Comparison of mean nearest-neighbour distance and work function across films with (11-20) faces

The table below lists the mean nearest-neighbour distance and work function of 8 films with (11-20) faces, as calculated with PBE in GPAW 26.7.0.

| crystal | crystal structure | film | mean nearest-neighbour distance (Å) | work function (eV) |
|---|---|---|---|---|
| GeC(11-20) | R-3m | 6.5 Å | 1.722 | 4.6 |
| Ge3C(11-20) | R3m | 5.5 Å | 2.113 | 4.6 |
| Rh2Ir(11-20) | CdI2 type | 4.1 Å | 2.557 | 4.6 |
| TiInAs2(11-20) | P3m1 | 8.4 Å | 2.577 | 4.7 |
| SrAlGe(11-20) | P-6m2 | 6.5 Å | 2.767 | 3.6 |
| SrGe2(11-20) | CdI2 type | 8.4 Å | 2.801 | 3.5 |
| ZrAl(11-20) | WC type | 9.2 Å | 2.844 | 3.1 |
| ZrHf(11-20) | – | 10 Å, Hf at the surface | 3.044 | 3.1 |

If the crystals are compared pairwise, the one with the larger mean nearest-neighbour distance mostly has the smaller work function. If TiInAs2(11-20) is compared with GeC(11-20), the tendency is seen to be reversed. The mean nearest-neighbour distance of TiInAs2(11-20) (2.577 Å) is larger than that of GeC(11-20) (1.722 Å), whereas its work function (4.7 eV) is larger than that of GeC(11-20) (4.6 eV).